In this exercise we look at 8 crystals with the cubic Laves structure. For each one, the lattice parameter a, density, formation energy and density of states near the Fermi level were calculated with PW91, using SIESTA 5.4.2.

| crystal | a (Å) | density (g/cm³) | formation energy (eV/atom) | DOS within 0.2 eV of the Fermi level (states/eV per atom) |
|---|---|---|---|---|
| BaAl2 | 8.5335 | 4.089 | -0.3112 | 0.55 |
| SrAl2 | 8.2878 | 3.304 | -0.3447 | 0.52 |
| LaAl2 | 8.1684 | 4.701 | -0.4886 | 0.65 |
| LuAl2 | 7.7367 | 6.567 | -0.4957 | 0.59 |
| MgW2 | 7.6101 | 11.815 | 0.5003 | 1.02 |
| ScAl2 | 7.5982 | 2.996 | -0.5091 | 0.62 |
| MgZn2 | 7.2889 | 5.319 | -0.1668 | 0.22 |
| Fe2Ni | 6.5722 | 7.973 | 0.1759 | 0.83 |

- The formation energy ranges from -0.5091 eV/atom for ScAl2 up to 0.5003 eV/atom for MgW2.
- In most rows, the formation energy is higher when the density is higher. This is a tendency rather than a strict rule.
- An exception appears with LuAl2 and BaAl2. Although LuAl2 has the higher density (6.567 g/cm³ against 4.089 g/cm³), its formation energy of -0.4957 eV/atom is lower than the -0.3112 eV/atom of BaAl2.
- If we pick out the 5 crystals that contain aluminium, their mean formation energy is -0.4299 eV/atom, compared with 0.1698 eV/atom for the remaining ones.